This table collects calculated values for 11 crystals that contain rhenium. The properties shown are formation energy, density, mean nearest-neighbour distance and maximum zone-centre phonon frequency without LO shift, and every value comes from PBEsol calculations in the unnamed plane-wave code.

| crystal | formation energy (eV/atom) | density (g/cm³) | mean nearest-neighbour distance (Å) | max. phonon at Γ, no LO shift (cm⁻¹) |
|---|---|---|---|---|
| Sc2ReO5 (P4/n) | -2.71 | 6.8 | 1.98 | 806 |
| Sr2ReGeO6 (P-3m1) | -2.00 | 6.5 | 2.09 | 647 |
| VReSi4 (C2/m) | -0.54 | 7.7 | 2.52 | 470 |
| AlRe2B2 (Cmmm) | -0.24 | 13.3 | 2.11 | 769 |
| Zr2V2ReW (C2/m) | -0.24 | 10.8 | 2.75 | 340 |
| Zr2Ta2ReW (C2/m) | -0.21 | 13.6 | 2.82 | 256 |
| Zr2Nb2ReW (C2/m) | -0.17 | 11.0 | 2.82 | 316 |
| ReW (CsCl type) | 0.10 | 20.3 | 2.70 | 90 |
| Mn3In2Re3C2 (Pmmm) | 0.20 | 12.4 | 2.16 | 832 |
| OsRe3 (Pm-3n) | 0.22 | 21.3 | 2.52 | 259 |
| GaRe3 (Pm-3n) | 0.26 | 18.0 | 2.51 | 243 |

Comparing any two crystals in the table, the one with the higher maximum zone-centre phonon frequency without LO shift will usually have the lower density. This is a general pattern rather than a rule without exceptions. AlRe2B2 does not follow this pattern. Its maximum zone-centre phonon frequency without LO shift of 769 cm⁻¹ is higher than the 340 cm⁻¹ of Zr2V2ReW, yet its density, 13.3 g/cm³, is higher than that of Zr2V2ReW (10.8 g/cm³). A second exception appears when we compare Mn3In2Re3C2 with Sr2ReGeO6. The maximum zone-centre phonon frequency without LO shift of Mn3In2Re3C2 is 832 cm⁻¹, against 647 cm⁻¹ for Sr2ReGeO6, yet its density of 12.4 g/cm³ is higher than the 6.5 g/cm³ of Sr2ReGeO6. It helps to compare groups. Among the 4 crystals that contain tungsten, the maximum zone-centre phonon frequency without LO shift averages 250 cm⁻¹, whereas the remaining crystals average 575 cm⁻¹. Zr2Ta2ReW and OsRe3 have nearly the same maximum zone-centre phonon frequency without LO shift, 256 cm⁻¹ and 259 cm⁻¹, but their density differs clearly: 13.6 g/cm³ against 21.3 g/cm³.